Using VASP and PBE, the minimum direct gap, volume per atom and effective electron mass were calculated for 9 crystals of three elements, as listed in the table below.

| crystal | structure | minimum direct gap (eV) | volume per atom (Å³) | electron mass (mₑ) |
|---|---|---|---|---|
| ZrSi5C6 | P31m | 1.40 | 11.34 | 0.59 |
| GaInO3 | R3c | 1.52 | 11.52 | 0.16 |
| ZrPtGe | half-Heusler | 1.74 | 19.89 | 1.12 |
| W3SeO12 | Pmm2 | 0.90 | 13.90 | 0.70 |
| KNaO | half-Heusler | 1.92 | 19.01 | 0.36 |
| AlGa4N5 | R3m | 1.87 | 11.54 | 0.17 |
| ZnSiO3 | Imm2 | 2.30 | 9.06 | 0.31 |
| AlBiO3 | I4/mcm | 1.72 | 11.02 | 0.23 |
| Tl3As5O9 | P31m | 3.10 | 22.29 | 1.17 |

As a rule, the effective electron mass and the volume per atom go up together here, though not in every case. ZnSiO3 and GaInO3 go against this: ZnSiO3 has an effective electron mass of 0.31 mₑ and GaInO3 one of 0.16 mₑ, but the volume per atom is 9.06 Å³ for ZnSiO3 and 11.52 Å³ for GaInO3, so that of ZnSiO3 is smaller. Tl3As5O9 has the largest volume per atom in the table, at 22.29 Å³, and ZnSiO3 the smallest, at 9.06 Å³.